Computed minimum direct gaps of crystals that contain cadmium

For 17 crystals that contain cadmium, we calculated the minimum direct gaps with PBE+D3 in Quantum ESPRESSO, and the results are collected below. For the structures, we used geometries relaxed with PBEsol. No calculation is needed for the mean atomic mass, which is fixed by the chemical formula.

| crystal | structure | minimum direct gap (eV) | mean atomic mass (u) |
|---|---|---|---|
| SrCd2As2 | P-3m1 | 0.279 | 92 |
| Cd6TeSe3S2 | P31m | 0.819 | 92 |
| Zn3Cd2Se2S3 | R3m | 0.850 | 68 |
| CdS | zinc blende | 1.114 | 72 |
| ZnCdTe2 | R3m | 0.796 | 108 |
| ZnCdTe2 | P3m1 | 0.829 | 108 |
| ZnCd2SeS2 | Imm2 | 1.152 | 72 |
| CdZnS2 | P3m1 | 1.448 | 60 |
| MgCd2SeS2 | P3m1 | 1.125 | 65 |
| ZnCd5S6 | P3m1 | 1.245 | 68 |
| MgCd3Te2Se2 | P3m1 | 0.424 | 97 |
| Cd2TeSe | R3m | 0.252 | 108 |
| ZnCdSe2 | P3m1 | 0.712 | 84 |
| CdAs2 | I4_122 | 0.896 | 87 |
| Mg3Cd2Te2Se3 | R3m | 0.616 | 79 |
| CdTe | zinc blende | 0.745 | 120 |
| ZnCd2SeS2 | I-4m2 | 1.065 | 72 |

Of all the entries, CdZnS2 comes out with the largest minimum direct gap (1.448 eV) and Cd2TeSe with the smallest minimum direct gap (0.252 eV). Crystals with a higher mean atomic mass mostly show a smaller minimum direct gap, with some exceptions. One exception is ZnCdTe2 (P3m1) against Mg3Cd2Te2Se3: ZnCdTe2 (P3m1) has the higher mean atomic mass (108 u against 79 u), yet its minimum direct gap is larger, at 0.829 eV compared with 0.616 eV. Taking only the 8 crystals that contain sulfur, the mean minimum direct gap is 1.102 eV. For the others it is 0.617 eV.